### Crystals that contain scandium: formation energy and band gap

The table below lists the formation energy and band gap of 12 crystals that contain scandium. All values were calculated with PBEsol in VASP.

```
crystal                 formation energy (eV/atom)  band gap (eV)
LaSc5Al2O12 (Cm)                             -3.42           3.86
LiScNbAlO6 (Pm)                              -2.93           3.80
Ba4ScTa2SbO12 (P4/mmm)                       -2.88           0.00
Cs3ScBr6 (Fm-3m)                             -1.90           3.37
ScGaCu2O4 (P312)                             -1.89           1.61
CsScBr2Cl (P4/mmm)                           -1.85           0.00
LaSc3P4 (Pm-3m)                              -1.40           0.00
Y2ScAlInN5 (Imm2)                            -1.26           0.76
LaScInN3 (I4mm)                              -1.02           0.23
ScFeGe (P-62m)                               -0.61           0.00
ScCu2Si2 (I4/mmm)                            -0.56           0.00
Sc2InCo (P4/mmm)                             -0.44           0.00
```

At -0.44 eV/atom, Sc2InCo tops the table in formation energy, while LaSc5Al2O12 sits at the bottom with -3.42 eV/atom. There is a general tendency for a higher formation energy to go with a smaller band gap. Do not expect it to hold for every pair. A case that breaks the pattern is Y2ScAlInN5. Its formation energy of -1.26 eV/atom is higher than the -2.88 eV/atom of Ba4ScTa2SbO12, and yet its band gap, at 0.76 eV, is larger than the 0.00 eV of Ba4ScTa2SbO12. Cs3ScBr6 and ScGaCu2O4 have nearly the same formation energy (-1.90 eV/atom and -1.89 eV/atom), but their band gaps differ clearly: 3.37 eV against 1.61 eV. As a rule, measured band gaps are larger than those obtained with PBEsol. Not every crystal here has been made, and these calculations cannot tell which ones can be. Some exist only on paper.